# Calculated density of states near the Fermi level and substitution energy of arsenic-doped crystals

Below are calculated values of density of states near the Fermi level and substitution energy for 8 arsenic-doped crystals. The calculations used PBEsol in VASP 6.6.1.

| crystal | crystal structure | defect | DOS within 0.4 eV of the Fermi level (states/eV per atom) | substitution energy (eV) |
|---|---|---|---|---|
| Si6GeC5 | Cm | As-doped, cell of 48 atoms | 0.1 | −0.06 |
| SiGe2Pb | P-4m2 | As-doped, cell of 32 atoms | 0.2 | 0.19 |
| CoNi2Si6 | Immm | As-doped, cell of 36 atoms | 0.2 | 1.13 |
| VW3Si6Ge2 | C2/m | As-doped, cell of 36 atoms | 0.2 | 0.56 |
| Mg2VO4 | spinel | As-doped, cell of 28 atoms | 0.3 | 6.44 |
| NiSi | P2_13 | As-doped, cell of 32 atoms | 0.4 | 1.25 |
| Hf3Ge2 | P4/mbm | As-doped, cell of 30 atoms | 0.6 | −0.50 |
| FeCo | CsCl type | As-doped, cell of 32 atoms | 0.9 | 0.36 |

The highest substitution energy here is 6.44 eV, for As-doped Mg2VO4. The lowest is −0.50 eV, for As-doped Hf3Ge2. No clear link between substitution energy and density of states near the Fermi level appears here. All defects here carry no charge. Atoms are exchanged with the pure elements in computing their energies.